The table below lists the effective electron mass, lattice parameter a and lattice parameter b of 10 crystals of space group P-1, all calculated with PBEsol in Quantum ESPRESSO.

```
crystal,electron mass (mₑ),a (Å),b (Å)
Li2W2O7,3.3,5.059,7.04
ScV2GaO8,2.4,4.606,5.45
V2AlGaO8,2.3,4.399,5.41
V2GaBiO8,2.0,4.807,5.89
ScTaO4,1.5,4.969,5.11
Ag2PbP2O7,1.4,5.289,6.83
WMoO6,0.7,5.218,5.29
Zn2PHO5,0.4,5.500,5.67
Ca4HfN4,0.4,6.061,6.07
Ga8GeSnO16,0.3,6.119,6.28
```

As a rule, though not without exceptions, the crystals whose effective electron mass is larger are those whose lattice parameter a is smaller. A case that does not fit is that of Li2W2O7 and V2AlGaO8. The effective electron mass is 3.3 mₑ for Li2W2O7 and 2.3 mₑ for V2AlGaO8, and the lattice parameter a is 5.059 Å and 4.399 Å, so the crystal with the larger effective electron mass here has the larger lattice parameter a.